Computed effective electron masses: crystals of space group I4mm

PBEsol calculations in VASP 6.6.1 give the effective electron masses shown below for 6 crystals of space group I4mm. These calculations use structures relaxed with PBE. The mean atomic mass is taken from the formula rather than computed. Such calculations do not establish that each crystal can be made, and some of them exist only on paper.

| crystal | mean atomic mass (u) | electron mass (mₑ) |
|---|---|---|
| HfWO5 | 63.2 | 0.443 |
| TaSbO5 | 54.7 | 0.916 |
| WSnO5 | 54.6 | 0.989 |
| BaSr3I4F4 | 82.0 | 0.335 |
| SnPb4SeS4 | 115.5 | 0.337 |
| Ba3SrI4F4 | 90.3 | 0.581 |

Where the effective electron mass is larger, the mean atomic mass is usually lower. Compared with BaSr3I4F4, SnPb4SeS4 has a larger effective electron mass (0.337 mₑ, 0.335 mₑ) and still a higher mean atomic mass (115.5 u, 82.0 u). Averaged over the 3 crystals that contain oxygen, the effective electron mass is 0.783 mₑ. For the rest it is 0.418 mₑ.